# Calculated minimum direct gap and lattice parameter a, crystals of space group P-42m

For 10 crystals of space group P-42m I ran PBEsol calculations in SIESTA. The table gives the resulting minimum direct gap and lattice parameter a.

| crystal | minimum direct gap (eV) | a (Å) |
|---|---|---|
| Al2InBN4 | 2.06 | 4.391 |
| Al2GaInN4 | 1.97 | 4.577 |
| HfGe3O8 | 1.50 | 4.731 |
| HfTi3O8 | 2.52 | 4.839 |
| Y2GaInN4 | 0.43 | 5.055 |
| Zr3HfO8 | 4.12 | 5.067 |
| HfSn3O8 | 1.50 | 5.069 |
| Si14GeSn | 0.20 | 5.536 |
| Mg3Cd3P4 | 0.31 | 6.116 |
| ZnCdHg2Te4 | 0.28 | 6.364 |

The lattice parameter a is largest for ZnCdHg2Te4, with 6.364 Å, and smallest for Al2InBN4, with 4.391 Å. Crystals with a larger lattice parameter a mostly have a smaller minimum direct gap. One exception: Zr3HfO8 has a larger lattice parameter a than Al2GaInN4, 5.067 Å against 4.577 Å, but its minimum direct gap is larger, 4.12 eV against 1.97 eV. 3 crystals contain indium. Their lattice parameter a averages 4.674 Å, against 5.389 Å for the remaining ones.